Density and minimum direct gap of crystals that contain selenium

The table lists density and minimum direct gap for 13 crystals that contain selenium. All values were calculated with PBE in SIESTA 5.4.2.

```
crystal            density (g/cm³)  minimum direct gap (eV)
ZrHfSe4 (Pmmn)                6.65                     0.33
ZrTiSe4 (P2_1/m)              5.61                     0.33
MgHgSe2 (R3m)                 5.46                     0.38
BaAg2Se2 (P-3m1)              6.29                     0.70
Zn2TeSe (P3m1)                5.30                     0.71
ZnCdSeS (Pmm2)                4.79                     1.02
VCu3Se2S2 (Cmm2)              4.43                     1.19
Mg2Cd2SeS3 (P3m1)             3.59                     1.28
Cs2SeBr6 (Fm-3m)              4.31                     1.81
Mg3CdSe2S2 (Cmm2)             3.26                     2.22
KLiSe (P4/nmm)                2.76                     2.58
La4SeSO4 (P2/m)               5.88                     2.92
BeSe (wurtzite)               4.21                     4.62
```

Sorting by minimum direct gap gives a rough picture of the density. Crystals with a larger minimum direct gap mostly have a lower density. Compare La4SeSO4 with VCu3Se2S2. The minimum direct gap is 2.92 eV for La4SeSO4 and 1.19 eV for VCu3Se2S2, so it is larger for La4SeSO4. The density is 5.88 g/cm³ for La4SeSO4 and 4.43 g/cm³ for VCu3Se2S2, which is higher for La4SeSO4.

These calculations do not show whether all of the crystals can be made. Some of them exist only on paper.